Calculated band gaps of crystals of space group R3m

Calculations with PBEsol in GPAW gave the band gaps of 8 crystals of space group R3m. The table shows the results. Before these calculations, the structures were relaxed with a different method, PBE. The formula alone gives the mean atomic mass. No calculation is needed for it.

```
crystal      band gap (eV)  mean atomic mass (u)
Ba4Ti3SnO12          2.800                  50.2
CdPbS2               1.308                  95.9
CdPbSe2              1.017                 119.4
CdPbTe2              0.892                 143.7
Tl3AsSe3             0.804                 132.1
SiGe2Pb              0.000                  95.1
Si6SnC               0.000                  37.4
GaAuAsP              0.000                  93.1
```

In the series CdPbS2 1.308 eV, CdPbSe2 1.017 eV, CdPbTe2 0.892 eV, one element moves down its group. The band gap decreases with each step. The mean atomic mass and the band gap appear unrelated in this table. Compare CdPbS2 and SiGe2Pb. Their mean atomic mass is almost equal, at 95.9 u and 95.1 u. Their band gap differs, at 1.308 eV and 0.000 eV.